### Point defects in crystals that contain tin: density of states near the Fermi level and defect formation energy

This table gives density of states near the Fermi level and defect formation energy for 9 point defects in crystals that contain tin. Calculations done in VASP at the PBEsol level.

| crystal | crystal structure | defect | DOS within 0.4 eV of the Fermi level (states/eV per atom) | defect formation energy (eV) |
|---|---|---|---|---|
| Ge3Sn | P-4m2 | Sn-on-Ge antisite (next to 4 Ge), cell of 32 atoms | 0.07 | −0.180 |
| AuSn2Sb2 | P-1 | Au-on-Sb antisite, cell of 30 atoms | 0.41 | −0.052 |
| GeSnSb4Te8 | P-1 | Ge-on-Sb antisite (site 2 of 2), cell of 28 atoms | 0.43 | 0.028 |
| InSnPBr | R3m | P vacancy, cell of 27 atoms | 0.32 | 0.419 |
| ZnSnSbAs | R3m | As-on-Sn antisite, cell of 28 atoms | 0.14 | 0.639 |
| GeSn | wurtzite | Ge vacancy, cell of 35 atoms | 0.20 | 1.290 |
| CuAu5Sn6 | C2/m | Sn vacancy (next to 6 Au), cell of 35 atoms | 0.40 | 1.416 |
| ZnSnTeC | R3m | Sn-on-Zn antisite, cell of 28 atoms | 0.23 | 1.958 |
| Ge2Sn5C3 | P3m1 | Sn vacancy (site 1 of 5), cell of 29 atoms | 0.26 | 3.677 |

In this table, defect formation energy does not track density of states near the Fermi level in any visible way. For density of states near the Fermi level, the Ge-on-Sb antisite in GeSnSb4Te8 is at the top with 0.43 states/eV per atom and the Sn-on-Ge antisite in Ge3Sn at the bottom with 0.07 states/eV per atom. Defect energies are for atoms exchanged with the pure elements. The defects carry no charge.